For 8 point defects in crystals that contain sodium, change in volume per atom, distance to the site's neighbours and gap between filled and empty levels were calculated with PBEsol in Quantum ESPRESSO and are tabulated below.

| crystal | crystal structure | defect | change in volume (%) | mean distance to neighbours (Å) | gap between filled and empty levels (eV) |
|---|---|---|---|---|---|
| NaPN2 | I-42d | Si-doped, cell of 32 atoms | 1.84 | 1.7230 | 0.0 |
| NaCaBO3 | C2/c | 5.56% Cl | 9.96 | 1.9499 | 0.0 |
| NaTlO2 | R-3m | In-doped, cell of 28 atoms | -1.17 | 2.2162 | 0.7 |
| Na6S2ClO8F | Fm-3m | Ca-doped, cell of 36 atoms | 2.20 | 2.3674 | 0.0 |
| Na3BiO4 | Cmmm | 12.5% N, −0.8% biaxial strain in the (001) plane | 0.46 | 2.3766 | 0.4 |
| NaF | rock salt | Ag-doped, cell of 32 atoms | 1.45 | 2.4145 | 3.2 |
| Na3SbO3 | I-43m | P-doped, cell of 28 atoms | 4.53 | 2.4346 | 0.2 |
| Na2PtH6 | Fm-3m | Li-doped, cell of 36 atoms | -2.98 | 2.4669 | 3.3 |

Crystals that contain oxygen (5 in all) average 0.3 eV in gap between filled and empty levels, against 2.2 eV for the remaining ones. Where the change in volume per atom is larger, the gap between filled and empty levels is usually smaller. An exception: P-doped Na3SbO3 has the larger change in volume per atom (4.53 % against 1.84 % for Si-doped NaPN2) but a larger gap between filled and empty levels (0.2 eV against 0.0 eV).